Calculated density of states near the Fermi level, change in volume per atom and distance to the site's neighbours of point defects in crystals that contain germanium

Calculated values of density of states near the Fermi level, change in volume per atom and distance to the site's neighbours are given for 12 point defects in crystals that contain germanium. All calculations were carried out in GPAW at the PBEsol level.

| crystal | crystal structure | defect | DOS within 0.4 eV of the Fermi level (states/eV per atom) | change in volume (%) | mean distance to neighbours (Å) |
|---|---|---|---|---|---|
| SrPd2Ge2 | I4/mmm | K-doped, cell of 25 atoms | 0.532 | 0.161 | 3.4205 |
| Hf2Ge | I4/mcm | 6.25% Zr | 0.439 | 0.186 | 3.1902 |
| BaHfGe2Cl | Cc | 12.5% Sn | 0.429 | 1.633 | 2.8364 |
| Cu3Ge | P-6m2 | 3.7% Fe | 0.368 | 0.105 | 2.6037 |
| SiGe7 | R3 | 14.3% Sb | 0.321 | 4.889 | 2.6972 |
| Pd2SiGe | Pmc2_1 | 25% Bi | 0.317 | 5.238 | 2.8020 |
| PdPt3Si3Ge | Pm | 8.33% Al | 0.253 | 0.192 | 2.6540 |
| Mo4Si3Ge5 | Pm | 20% As | 0.221 | 0.386 | 2.7708 |
| Si2GeSn | P3m1 | 25% Bi | 0.217 | 1.742 | 2.6897 |
| Ge | I4_1/amd | 6.25% As, +0.5% biaxial strain in the (001) plane | 0.167 | 0.805 | 2.5298 |
| Rb2Zn3GeAs4 | C222 | 25% S | 0.157 | 0.295 | 2.5003 |
| SnGeSiC | P3m1 | 25% B, −3% biaxial strain in the (0001) plane | 0.104 | 1.294 | 1.9680 |

Of the crystals listed, K-doped SrPd2Ge2 has the highest density of states near the Fermi level, 0.532 states/eV per atom, and SnGeSiC with 25% B has the lowest density of states near the Fermi level, 0.104 states/eV per atom. When the crystals are compared in pairs, the one with the higher density of states near the Fermi level usually also has the larger distance to the site's neighbours. This does not hold for Cu3Ge with 3.7% Fe compared with Mo4Si3Ge5 with 20% As. With a higher density of states near the Fermi level, 0.368 states/eV per atom versus 0.221 states/eV per atom, Cu3Ge with 3.7% Fe nonetheless has a smaller distance to the site's neighbours, 2.6037 Å versus 2.7708 Å.